Computed mean nearest-neighbour distance, minimum direct gap, energy above the bulk and layer spacing for sheets that contain selenium

The table below gives the mean nearest-neighbour distance, minimum direct gap, energy above the bulk and layer spacing of 6 sheets that contain selenium. All values were obtained from PBE+D3 calculations carried out in GPAW 26.7.0.

```
crystal,form,mean nearest-neighbour distance (Å),minimum direct gap (eV),energy above the bulk (J/m²),layer spacing (Å)
Sb2TeSe2,2 layers,2.886,0.466,0.350,9.6745
SnSe2,4 layers,2.735,0.919,0.321,6.2239
InSe,3 layers,2.663,0.799,0.287,8.3876
SnSeS,4 layers,2.647,0.751,0.316,6.1041
GaInSeS,4 layers,2.516,0.605,0.295,8.0703
Ga2SeS,3 layers,2.424,1.473,0.274,7.9245
```

In general, the mean nearest-neighbour distance tends to be larger where the energy above the bulk is higher. SnSeS and InSe depart from this pattern: with 0.316 J/m² against 0.287 J/m², SnSeS has the higher energy above the bulk, yet its mean nearest-neighbour distance of 2.647 Å is smaller than the 2.663 Å found for InSe.